**Notes on formation energy, Fermi velocity and density of states near the Fermi level in crystals that contain titanium**

Below are 10 crystals that contain titanium with their formation energy, Fermi velocity and density of states near the Fermi level. All values were calculated in VASP at the LAK level.

```
crystal            formation energy (eV/atom)  mean Fermi velocity (×10⁵ m/s)  DOS within 0.2 eV of the Fermi level (states/eV per atom)
TiVSi2 (R-3m)                         -0.1348                             3.0                                                        0.7
Ti2AlMo (Heusler)                     -0.3756                             3.3                                                        0.6
TiAl2Co (P4/mmm)                      -0.4088                             3.3                                                        0.7
TiCd (P4/nmm)                         -0.0171                             3.7                                                        0.6
ZrTiSi2 (P2/m)                        -0.4441                             3.9                                                        0.5
TiMo (R-3m)                            0.2300                             4.1                                                        1.1
TiMo (Cmmm)                           -0.0413                             4.3                                                        1.2
TiVCN (P4/mmm)                        -1.1242                             4.7                                                        0.5
TiNbMo2 (F-43m)                       -0.0237                             4.8                                                        1.2
TiNbCN (P4/mmm)                       -1.0968                             7.2                                                        0.4
```

TiMo (R-3m) has the highest formation energy, at 0.2300 eV/atom. TiVCN has the lowest, at -1.1242 eV/atom. There is a general tendency here for a higher density of states near the Fermi level to go with a higher formation energy. Against the trend, TiVSi2 has a formation energy of -0.1348 eV/atom, lower than the -0.0171 eV/atom of TiCd, even though its density of states near the Fermi level of 0.7 states/eV per atom is higher than the 0.6 states/eV per atom of TiCd. For the 4 entries that contain molybdenum, the mean formation energy comes to -0.0526 eV/atom, against -0.5376 eV/atom for the others.